Crystals of four elements and their shear modulus, transverse speed of sound and bulk modulus

PET-OMAD-S calculations performed in UPET 0.3.1 provide the shear modulus, transverse speed of sound and bulk modulus of the 7 crystals of four elements collected here.

```
crystal,structure,shear modulus (GPa),transverse speed of sound (km/s),bulk modulus (GPa)
HfTa2MoC4,Pmm2,148,3.396,288
MgZnW2O8,P2,57,2.772,147
W2MoS3O6,Cmmm,74,3.857,126
Ca2WMoO8,I-4,33,2.510,82
Al3Ga2BAs6,P3m1,39,2.956,74
Li2MgZnAs2,P-4m2,37,3.105,53
In2AgAsSe2,I-4m2,17,1.738,52
```

HfTa2MoC4 and In2AgAsSe2 mark the two ends of the bulk modulus range, at 288 GPa and 52 GPa respectively. A higher shear modulus is, for most entries, accompanied by a higher bulk modulus. One exception concerns W2MoS3O6 and MgZnW2O8. The shear modulus is higher for W2MoS3O6 (74 GPa) than for MgZnW2O8 (57 GPa), whereas the bulk modulus is lower for W2MoS3O6 (126 GPa) than for MgZnW2O8 (147 GPa). Among the entries, 3 crystals contain arsenic. Their mean bulk modulus is 60 GPa, against 161 GPa for the rest of the table.